Here we have 16 crystals that contain germanium. Their Poisson's ratio and mean nearest-neighbour distance were computed with PBEsol, using VASP.

| crystal | Poisson's ratio | mean nearest-neighbour distance (Å) |
|---|---|---|
| Li2AuGe (F-43m) | 0.29 | 2.661 |
| GeO2 (Pa-3) | 0.25 | 1.926 |
| BaGeF6 (R-3m) | 0.31 | 1.936 |
| ScTaGe2O8 (I-4m2) | 0.32 | 1.803 |
| Cd2SiGeO6 (R3) | 0.34 | 1.897 |
| SiGe5N8 (R-3m) | 0.21 | 1.907 |
| Si9Ge (I-4) | 0.23 | 2.357 |
| GeSn (P-3m1) | 0.31 | 2.612 |
| YTaSiGeO8 (I-4m2) | 0.31 | 1.774 |
| Ge4Te3S (R3m) | 0.24 | 2.668 |
| GeSn3S4 (R3m) | 0.32 | 2.645 |
| HfGeO4 (P-42_1m) | 0.28 | 1.934 |
| Mg3Si2GeP3N3 (P31m) | 0.29 | 1.954 |
| Cu2HgGeTe4 (I-42m) | 0.33 | 2.589 |
| TiGeP2O (Cc) | 0.15 | 1.995 |
| Hf2SiGeO8 (Cmmm) | 0.28 | 1.871 |

At one end of the mean nearest-neighbour distance range we find Ge4Te3S with 2.668 Å, and at the other end YTaSiGeO8 with 1.774 Å. For these crystals, the mean nearest-neighbour distance does not follow the Poisson's ratio in any consistent way.